Table of mean nearest-neighbour distance, lattice parameter c and minimum optical phonon frequency for crystals of space group Pmm2

The mean nearest-neighbour distance, lattice parameter c and minimum optical phonon frequency of 12 crystals of space group Pmm2 were calculated with PBEsol, using the unnamed code, and are collected in the table.

| crystal | mean nearest-neighbour distance (Å) | c (Å) | min. optical phonon at Γ (cm⁻¹) |
|---|---|---|---|
| Ti3NbSi4 | 2.652 | 4.95 | 100 |
| Ti3TaSi4 | 2.648 | 4.96 | 105 |
| Ti3WSi4 | 2.610 | 4.83 | 120 |
| Ti3MoSi4 | 2.604 | 4.80 | 123 |
| TiTaW2Si4 | 2.559 | 5.15 | 41 |
| TiTaMo2Si4 | 2.552 | 5.14 | 38 |
| TiTaV2Si4 | 2.544 | 4.81 | 129 |
| ZnBeTeSe | 2.365 | 5.64 | 81 |
| ZrSnPb2O6 | 2.103 | 5.90 | -80 |
| BaSrTi2O6 | 2.061 | 5.60 | 23 |
| BaTi2PbO6 | 2.028 | 5.67 | -40 |
| BaCaTi2O6 | 2.018 | 5.61 | -65 |

Of all the entries, TiTaV2Si4 has the highest minimum optical phonon frequency, at 129 cm⁻¹. The lowest is that of ZrSnPb2O6, at -80 cm⁻¹. Crystals with a larger lattice parameter c mostly have a lower minimum optical phonon frequency. Compare ZnBeTeSe with TiTaMo2Si4: the lattice parameter c is 5.64 Å and 5.14 Å respectively, so ZnBeTeSe has the larger lattice parameter c, yet its minimum optical phonon frequency is higher (81 cm⁻¹ against 38 cm⁻¹). A similar lattice parameter c need not mean a similar minimum optical phonon frequency: BaSrTi2O6 and BaCaTi2O6 have lattice parameters c of 5.60 Å and 5.61 Å but minimum optical phonon frequencies of 23 cm⁻¹ and -65 cm⁻¹. In the table of phonon frequencies, a negative entry denotes an imaginary frequency, and this indicates that the structure is not stable in this form.